## Crystals of space group Pm-3n and their calculated densities of states near the Fermi level

This table reports calculated densities of states near the Fermi level for 8 crystals of space group Pm-3n. The calculations were made with r2SCAN in GPAW. All structures had first been relaxed using PBE. The mean atomic mass is fixed by the formula of each crystal and is therefore not a calculated result.

```
crystal	DOS within 0.2 eV of the Fermi level (states/eV per atom)	mean atomic mass (u)
Na	0.45	22.99
V3Ga	1.14	55.64
Cr3Ga	0.68	56.43
AlMo3	0.45	78.71
Ti3Pt	1.17	84.67
Nb3Ga	1.43	87.11
GaMo3	0.44	89.39
PtMo3	1.03	120.73
```

At 1.43 states/eV per atom, the density of states near the Fermi level of Nb3Ga is the highest in the set. The lowest density of states near the Fermi level belongs to GaMo3, with 0.44 states/eV per atom. The density of states near the Fermi level does not follow the mean atomic mass in any evident way here.